Comparing band gap, mean nearest-neighbour distance and surface energy among films that contain scandium

Below, 6 films that contain scandium are compared by their band gap, mean nearest-neighbour distance and surface energy, each calculated with PBEsol as implemented in CP2K.

```
crystal         crystal structure    film  band gap (eV)  mean nearest-neighbour distance (Å)  surface energy (J/m²)
LiScO2(001)              P4_12_12   8.2 Å           3.52                                 1.92                  1.287
Sc5AlN6(10-10)               P31m   5.4 Å           1.07                                 2.02                  1.558
YSc4N5(110)                  C2/m   9.1 Å           0.54                                 2.09                  2.613
LuScO3(001)                  C2/m  11.7 Å           3.82                                 2.10                  1.009
YScAs2(110)                P4/mmm   8.4 Å           0.00                                 2.76                  0.766
Sc2GeTe4(100)               I-4m2   8.9 Å           0.53                                 2.81                  0.361
```

- The surface energy and the mean nearest-neighbour distance tend to run counter to each other, with a higher surface energy generally accompanied by a smaller mean nearest-neighbour distance.
- Still, there are departures from the trend, such as YSc4N5(110) and LiScO2(001). Here YSc4N5(110) has the higher surface energy, at 2.613 J/m² against 1.287 J/m², while its mean nearest-neighbour distance is larger, at 2.09 Å against 1.92 Å.
- At one end of the range sits Sc2GeTe4(100), with a mean nearest-neighbour distance of 2.81 Å. At the other end is LiScO2(001), with 1.92 Å.